For 16 crystals that contain oxygen, I computed the net spin moments per atom with VASP 6.6.1 at the r2SCAN level, and the results are collected in the following table. I took the structures from an earlier relaxation with PBE+U. The mean atomic mass is fixed by the formula of each crystal and is therefore not a calculated result.

```
crystal	structure	net moment per atom (μB)	mean atomic mass (u)
V2PdO4	Imma	0.548	39
MgMn7O8	Cm	0.313	34
K2VO3	Cmcm	0.166	30
VNi2TeO6	R3	0.108	39
NaNiMo2O8	P2/c	0.249	33
CaNi2B2O6	I-42m	0.000	25
Mn2Mo2O7	Fdd2	0.727	38
Sr4VO6	R-3c	0.000	45
Ti4FeBi6O18	Fmm2	0.142	62
Co6PtGe2O9	R-3m	0.000	47
Sr2V2MnO9	P2_1	0.214	34
CoAg2P2O7	C2/c	0.000	37
Ca2FeO3F	P4/nmm	0.000	29
CoS2O5	C2/c	0.000	25
MnCr2NiO6	R3	1.100	31
Zn2CoSb2O8	C2/c	0.233	43
```

In this table, the net spin moment per atom and the mean atomic mass show no clear relation to each other. The 4 crystals that contain manganese have a mean net spin moment per atom of 0.589 μB, and the others one of 0.121 μB.